The entries in the table are the density of states near the Fermi level and density of 6 crystals that contain hafnium, computed with vdW-DF-C09 in SIESTA.

| crystal | structure | DOS within 0.2 eV of the Fermi level (states/eV per atom) | density (g/cm³) |
|---|---|---|---|
| Hf2TeS3 | P3m1 | 0.20 | 6.9 |
| ZrHfC2 | P4/mmm | 0.14 | 9.7 |
| Zr3HfN4 | Cmmm | 0.32 | 8.9 |
| HfTiN2 | Pmmn | 0.30 | 10.1 |
| Zr2Hf3N5 | R-3m | 0.32 | 11.2 |
| HfNb2MoC4 | C2/m | 0.42 | 9.5 |

Of the crystals listed, HfNb2MoC4 has the highest density of states near the Fermi level, 0.42 states/eV per atom, and ZrHfC2 the lowest, 0.14 states/eV per atom. For these crystals, the density and the density of states near the Fermi level appear to be unrelated.